For 7 crystals of space group P4/mbm that contain gold, the table gives the volume per atom, net spin moment per atom and lattice parameter c as PBE+U calculations in VASP 6.6.1 yield them. We derive the mean atomic mass from the formula rather than from the calculations.

| crystal | volume per atom (Å³) | net moment per atom (μB) | mean atomic mass (u) | c (Å) |
|---|---|---|---|---|
| Eu2AlAu2 | 26.19 | 2.915 | 144.97 | 4.39 |
| Eu2CdAu2 | 27.87 | 2.877 | 162.05 | 4.26 |
| Eu2InAu2 | 27.72 | 2.901 | 162.54 | 4.23 |
| Eu2Au2Pb | 28.34 | 2.881 | 181.01 | 4.06 |
| Gd2CdAu2 | 24.56 | 3.047 | 164.17 | 3.85 |
| Gd2Au2Sn | 24.60 | 2.912 | 165.43 | 3.80 |
| Gd2Au2Pb | 25.25 | 2.908 | 183.13 | 3.76 |

At the top of the range in lattice parameter c stands Eu2AlAu2 with 4.39 Å. At the bottom stands Gd2Au2Pb with 3.76 Å. As a rule, the crystals with the higher mean atomic mass show the smaller lattice parameter c. Compare Eu2Au2Pb with Gd2CdAu2: the mean atomic mass of Eu2Au2Pb, 181.01 u, exceeds that of Gd2CdAu2, 164.17 u, yet the lattice parameter c of Eu2Au2Pb, 4.06 Å, is larger than the 3.85 Å of Gd2CdAu2. Of the crystals in the table, 3 contain gadolinium. Their mean lattice parameter c is 3.80 Å, against 4.23 Å for the remainder.